Transverse speed of sound, mean nearest-neighbour distance and Poisson's ratio of crystals that contain caesium

For 10 crystals that contain caesium we calculated the transverse speed of sound, mean nearest-neighbour distance and Poisson's ratio with PET-OMat-S, running UPET, and the results are summarised below.

| crystal | transverse speed of sound (km/s) | mean nearest-neighbour distance (Å) | Poisson's ratio |
|---|---|---|---|
| CsLaSn2S6 (P4/mmm) | 2.265 | 2.731 | 0.312 |
| CsRbAl2Cl6 (F-43m) | 1.773 | 2.693 | 0.319 |
| CsHgCl3 (cubic perovskite) | 1.520 | 2.924 | 0.326 |
| Cs4Cd3PbBr12 (Im-3m) | 1.439 | 3.048 | 0.316 |
| CsNiCl3 (P6_3/mmc) | 1.343 | 2.664 | 0.323 |
| Cs2PtCl6 (Fm-3m) | 1.340 | 2.662 | 0.256 |
| CsSnI2Cl (Pmmm) | 1.140 | 3.237 | 0.343 |
| Cs3KAg2As2 (Pm) | 1.123 | 3.127 | 0.310 |
| CsBaI3 (cubic perovskite) | 1.005 | 3.677 | 0.354 |
| CsLiAu2S2 (C2/m) | 0.972 | 2.554 | 0.287 |

In most cases a crystal with a larger mean nearest-neighbour distance also has a higher Poisson's ratio. Compare Cs3KAg2As2 and CsNiCl3: 3.127 Å against 2.664 Å for the mean nearest-neighbour distance, but 0.310 against 0.323 for the Poisson's ratio, so the Poisson's ratio of Cs3KAg2As2 is lower despite its larger mean nearest-neighbour distance.

CsNiCl3 and Cs2PtCl6 have nearly the same mean nearest-neighbour distance (2.664 Å and 2.662 Å) but clearly different Poisson's ratios (0.323 and 0.256). CsBaI3 has the largest mean nearest-neighbour distance in the table (3.677 Å), and CsLiAu2S2 the smallest mean nearest-neighbour distance (2.554 Å).